Table of work function and mean nearest-neighbour distance for films that contain hafnium

The following 11 films that contain hafnium were calculated with PBE. The program was VASP. The table shows their work function and mean nearest-neighbour distance.

| crystal | crystal structure | film | work function (eV) | mean nearest-neighbour distance (Å) |
|---|---|---|---|---|
| Hf3WO8(100) | Cmmm | 6.8 Å | 4.3 | 1.967 |
| ZrHf3O8(010) | Immm | 3.4 Å | 5.9 | 2.049 |
| HfNi2Si2(100) | I4/mmm | 5.6 Å | 4.6 | 2.348 |
| ZrHf4N5(010) | Immm | 4.5 Å | 2.8 | 2.223 |
| ZrHfSi2(100) | – | 11 Å, Zr at the surface | 3.6 | 2.622 |
| BaHfO2(11-20) | R3m | 3.7 Å | 2.1 | 2.098 |
| ZrHfSe4(11-20) | R-3m | 7.5 Å | 4.8 | 2.649 |
| HfTiSi4(001) | – | 9 Å, Hf at the surface | 3.6 | 2.584 |
| Hf2TiWSi4(100) | – | 7 Å, W at the surface | 4.1 | 2.490 |
| Hf4CN(100) | Cmmm | 7.6 Å | 3.6 | 2.233 |
| HfNi3(0001) | P6_3/mmc | 10.7 Å | 4.7 | 2.545 |

Of all entries, ZrHf3O8(010) has the largest work function (5.9 eV). At the other end stands BaHfO2(11-20), with 2.1 eV. For these crystals, the mean nearest-neighbour distance and the work function appear to be unrelated.